**Longitudinal speed of sound, minimum direct gap, bulk modulus and transverse speed of sound of crystals that contain bromine**

We calculated the longitudinal speed of sound, minimum direct gap, bulk modulus and transverse speed of sound of 7 crystals that contain bromine with r2SCAN, using GPAW 26.7.0. The results are summarized in the table.

| crystal | longitudinal speed of sound (km/s) | minimum direct gap (eV) | bulk modulus (GPa) | transverse speed of sound (km/s) |
|---|---|---|---|---|
| Cs2IBr (P4/mmm) | 2.17 | 4.57 | 10.5 | 1.155 |
| CsBr (CsCl type) | 2.54 | 5.18 | 15.5 | 1.471 |
| LiBr (zinc blende) | 3.25 | 5.61 | 20.8 | 1.571 |
| LiBr (wurtzite) | 3.26 | 5.59 | 20.8 | 1.570 |
| NaBr (rock salt) | 3.55 | 4.98 | 22.6 | 2.054 |
| CuBr (rock salt) | 3.56 | 1.77 | 59.5 | 1.520 |
| LiBr (NiAs type) | 3.82 | 5.80 | 28.4 | 2.201 |

- The bulk modulus is highest for CuBr and lowest for Cs2IBr, with values of 59.5 GPa and 10.5 GPa.
- In most cases, a crystal whose longitudinal speed of sound is higher also has a higher bulk modulus.
- Compare LiBr (NiAs type) with CuBr: the longitudinal speed of sound is 3.82 km/s for LiBr (NiAs type) and 3.56 km/s for CuBr, so LiBr (NiAs type) has the higher longitudinal speed of sound. Its bulk modulus, however, is lower, 28.4 GPa against 59.5 GPa.
- Compare NaBr (longitudinal speed of sound 3.55 km/s, bulk modulus 22.6 GPa) with CuBr (longitudinal speed of sound 3.56 km/s, bulk modulus 59.5 GPa): the first property is nearly equal, the second is not.